Calculated defect formation energy and outward shift of the neighbours for point defects in crystals that contain palladium

This brief covers 20 point defects in crystals that contain palladium. Their defect formation energy and outward shift of the neighbours were calculated with PBE, run in VASP.

```
crystal     crystal structure                                                                             defect  defect formation energy (eV)  mean outward shift of neighbours (Å)
InPd5As                P4/mmm                                                       In vacancy, cell of 27 atoms                         3.138                                −0.025
SrPd2As2               P4/nmm                                         Pd vacancy (5-fold site), cell of 29 atoms                         1.263                                −0.041
NaPd3O4                 Pm-3n                                                       Pd vacancy, cell of 31 atoms                         2.588                                 0.077
PdPt2IrSi4                 Pm  Si vacancy (site 3 of 4), +2% biaxial strain in the (001) plane, cell of 31 atoms                         2.166                                 0.004
HfPd2                  I4/mmm              Pd vacancy, +2.4% biaxial strain in the (001) plane, cell of 26 atoms                         2.085                                −0.009
InPdSn                   P3m1                                                Sn-on-In antisite, cell of 27 atoms                        −0.042                                −0.016
Pd3Sn              Cu3Au type                                                Sn-on-Pd antisite, cell of 32 atoms                         2.859                                 0.026
Pd2Pt                   P-3m1                               Pd vacancy (next to 6 Pd and 6 Pt), cell of 23 atoms                         0.872                                −0.029
PdPt                   P4/mmm                                                Pt-on-Pd antisite, cell of 32 atoms                         0.070                                −0.001
PdPtBiSb                 P3m1                                                Pt-on-Bi antisite, cell of 36 atoms                         0.983                                −0.117
CrPdO2                   R-3m                                                       Pd vacancy, cell of 27 atoms                         0.831                                 0.088
CuPdIr2B2                  Cc                   Ir-on-B antisite (next to 1 Cu, 4 Ir and 2 Pd), cell of 24 atoms                         5.155                                 0.217
PdO                  P4_2/mmc                                                        O vacancy, cell of 31 atoms                         1.243                                −0.172
LiPd2Sn               Heusler                                                       Pd vacancy, cell of 31 atoms                         0.888                                −0.080
PdIr2                  I4/mmm                                                       Ir vacancy, cell of 26 atoms                         1.485                                −0.051
PdTeSe                   P3m1                                                       Pd vacancy, cell of 26 atoms                         1.340                                 0.299
SrPd2             cubic Laves                                                       Sr vacancy, cell of 23 atoms                        −0.242                                −0.063
Al3Pd2                  P-3m1                                                Al-on-Pd antisite, cell of 30 atoms                         0.055                                 0.050
LiPdPt6                P4/mmm                                                       Li vacancy, cell of 31 atoms                         2.312                                −0.025
CoPd3              Cu3Au type                                                       Co vacancy, cell of 31 atoms                         0.692                                 0.002
```

The data show no evident relation between the defect formation energy and the outward shift of the neighbours. All defects are neutral. Their energies refer to atoms exchanged with the pure elements.